Results for crystals that contain selenium: Poisson's ratio, Young's modulus, bulk modulus and density

The table lists Poisson's ratio, Young's modulus, bulk modulus and density for 8 crystals that contain selenium, all calculated with LDA in CP2K 2026.2. As is usual for LDA, the volumes were expected to be slightly smaller than measured and the densities slightly higher.

| crystal | Poisson's ratio | Young's modulus (GPa) | bulk modulus (GPa) | density (g/cm³) |
|---|---|---|---|---|
| ZnHgSeS (R3m) | 0.354 | 57.57 | 66 | 6.7 |
| CdSe (wurtzite) | 0.369 | 43.98 | 56 | 5.8 |
| Bi2Te2Se (R3m) | 0.251 | 66.81 | 45 | 8.1 |
| Sn3Se4S2 (Cm) | 0.259 | 55.79 | 39 | 5.8 |
| Ge2Sn4Te3Se3 (P2/m) | 0.226 | 92.28 | 56 | 6.5 |
| Sb4Te4SeS (P2/m) | 0.247 | 62.18 | 41 | 6.3 |
| Y2Se3 (P-3m1) | 0.385 | 45.76 | 66 | 5.5 |
| MoTeSe (P6_3mc) | 0.208 | 87.64 | 50 | 7.6 |

On the whole, a higher Young's modulus went with a higher density in this table. The comparison of Ge2Sn4Te3Se3 with Bi2Te2Se ran the other way. With 92.28 GPa against 66.81 GPa, Ge2Sn4Te3Se3 had the higher Young's modulus, yet its density of 6.5 g/cm³ was lower than the 8.1 g/cm³ of Bi2Te2Se. Crystals that contain tellurium, 4 in all, averaged 7.1 g/cm³ in density, against 6.0 g/cm³ for the remaining ones.